Calculated maximum gap near the Fermi level, maximum shift of a host atom, defect formation energy and outward shift of the neighbours are given for 9 point defects in crystals that contain aluminium, using PBEsol as implemented in GPAW.

```
crystal     crystal structure                                                                        defect  max. gap near the Fermi level (eV)  max. shift of a host atom (Å)  defect formation energy (eV)  mean outward shift of neighbours (Å)
Al2AsP                    R3m  As-on-P antisite, +1.2% biaxial strain in the (0001) plane, cell of 52 atoms                                 1.3                           0.07                          0.23                                 0.064
ScAl2InO6                  R3                                           In-on-Sc antisite, cell of 40 atoms                                 3.4                           0.07                          4.96                                 0.045
YAl3O6                     R3                                                   Y vacancy, cell of 39 atoms                                 4.7                           0.18                         12.71                                 0.059
AlGaAg2Se4                I-4                                    Ag vacancy (site 2 of 2), cell of 31 atoms                                 0.9                           0.22                          0.77                                −0.196
Al4As3P                  Amm2                           Al vacancy (next to 2 As and 2 P), cell of 31 atoms                                 1.0                           0.26                          4.51                                −0.109
AlGa2P3                  P3m1                                     P vacancy (site 4 of 6), cell of 35 atoms                                 0.5                           0.33                          3.33                                −0.245
Al2TeSe                     –                                           Se vacancy, sheet, cell of 35 atoms                                 0.9                           0.33                          3.58                                −0.288
AlInAs2                 P-4m2         As vacancy, +2.4% biaxial strain in the (001) plane, cell of 31 atoms                                 0.8                           0.55                          3.20                                −0.156
Al5GaAs6                 P3m1                                    As vacancy (site 6 of 6), cell of 35 atoms                                 0.5                           0.57                          3.69                                −0.329
```

With 0.064 Å, the outward shift of the neighbours of the As-on-P antisite in Al2AsP is the largest in the set. At the other end, the As vacancy in Al5GaAs6 has −0.329 Å. The data show a tendency for maximum gap near the Fermi level to be larger where outward shift of the neighbours is larger. For the As vacancy in AlInAs2 and the Se vacancy in Al2TeSe, the trend is reversed: −0.156 Å against −0.288 Å in outward shift of the neighbours, but 0.8 eV against 0.9 eV in maximum gap near the Fermi level, so the maximum gap near the Fermi level of the As vacancy in AlInAs2 is smaller. The defects considered are neutral. Their energies are given for atoms exchanged with the pure elements.